This table gathers calculated maximum shift of a host atom, defect formation energy and outward shift of the neighbours for 8 point defects in crystals that contain nitrogen. The calculations were done in VASP 6.6.1 with PBE.

| crystal | crystal structure | defect | max. shift of a host atom (Å) | defect formation energy (eV) | mean outward shift of neighbours (Å) |
|---|---|---|---|---|---|
| VN | P6_3/mmc | V vacancy (site 2 of 2), cell of 31 atoms | 0.09 | 1.212 | 0.036 |
| AlGaIn2N4 | Pm | N vacancy (next to 1 Al, 2 Ga and 1 In), cell of 31 atoms | 0.32 | 2.826 | 0.040 |
| Ge3Sn3N8 | Pm | Sn vacancy (site 1 of 3), cell of 27 atoms | 0.43 | 7.551 | 0.047 |
| Sc3InN4 | Pm-3m | N vacancy (next to 6 Sc), cell of 31 atoms | 0.08 | 3.704 | 0.084 |
| ZrHfCN | R3m | Zr-on-Hf antisite, +2% biaxial strain in the (0001) plane, cell of 28 atoms | 0.03 | 0.081 | 0.023 |
| InAlN2 | P3m1 | In vacancy (site 3 of 3), cell of 35 atoms | 0.23 | 5.472 | 0.103 |
| Ga2InN3 | P6_3mc | N vacancy (next to 3 Ga and 1 In), cell of 35 atoms | 0.29 | 2.609 | −0.029 |
| GaAlN2 | P3m1 | Ga vacancy (site 2 of 2), cell of 31 atoms | 0.21 | 6.892 | 0.182 |

The highest defect formation energy belongs to the Sn vacancy in Ge3Sn3N8 (7.551 eV). The lowest defect formation energy belongs to the Zr-on-Hf antisite in ZrHfCN (0.081 eV). Crystals with a larger outward shift of the neighbours mostly have a higher defect formation energy as well. Not every pair fits. The In vacancy in InAlN2 has an outward shift of the neighbours of 0.103 Å and the Sn vacancy in Ge3Sn3N8 one of 0.047 Å, so the outward shift of the neighbours of the In vacancy in InAlN2 is larger, but the defect formation energy of the In vacancy in InAlN2 is lower: 5.472 eV, compared with 7.551 eV for the Sn vacancy in Ge3Sn3N8.

The defects considered here are neutral, with energies given for atoms exchanged with the pure elements.